Band gaps of crystals of two elements from calculation

I ran PBE+D3(BJ) calculations in Quantum ESPRESSO 7.5 for 10 crystals of two elements, and the table gives the band gaps that came out of them. For the structures themselves I relied on a prior relaxation with PBE. I did not calculate the mean atomic mass. It comes directly from the chemical formula.

```
crystal            band gap (eV)  mean atomic mass (u)
Si3C (R3m)                   0.0                    24
ZnS (zinc blende)            2.0                    49
Li9Ge4 (P6_3/mmc)            0.0                    27
GeO2 (Pbcn)                  1.5                    35
Ge3N4 (P31c)                 2.0                    39
LiCd (WC type)               0.0                    60
SiC (P3m1)                   1.8                    20
NaS (CsCl type)              0.0                    28
SiO2 (P6_222)                5.6                    20
GeO2 (P3_221)                3.3                    35
```

The mean atomic mass and the band gap do not appear to be related in any clear way here. Averaged over the 3 crystals that contain oxygen, the band gap is 3.5 eV, compared with 0.8 eV for the remaining crystals. I expect the band gaps from PBE+D3(BJ) to be smaller than measured ones, as they usually are.